## Calculated minimum direct gaps of crystals that contain indium

In this round I calculated minimum direct gaps for 9 crystals that contain indium using PySCF with PBE, and I list the values here. Before these calculations, the structures had been relaxed with LDA. Mean atomic masses follow from the formulas alone. They are not output of the calculations.

```
crystal    structure  minimum direct gap (eV)  mean atomic mass (u)
Sc3InN4        Pm-3m                    0.679                  38.2
Sc2InN3         P3m1                    1.898                  41.1
GaInN2          P3m1                    0.378                  53.1
AlGaIn6N8       P3m1                    0.481                  56.1
GaInP2          P3m1                    0.780                  61.6
Al3In2As5        R3m                    0.763                  68.5
In2Se3          P6_1                    1.068                  93.3
InAlSb2        P-4m2                    0.718                  96.3
AlIn2Sb3        P3m1                    0.461                 103.7
```

As far as these results go, there is no clear link between minimum direct gap and mean atomic mass.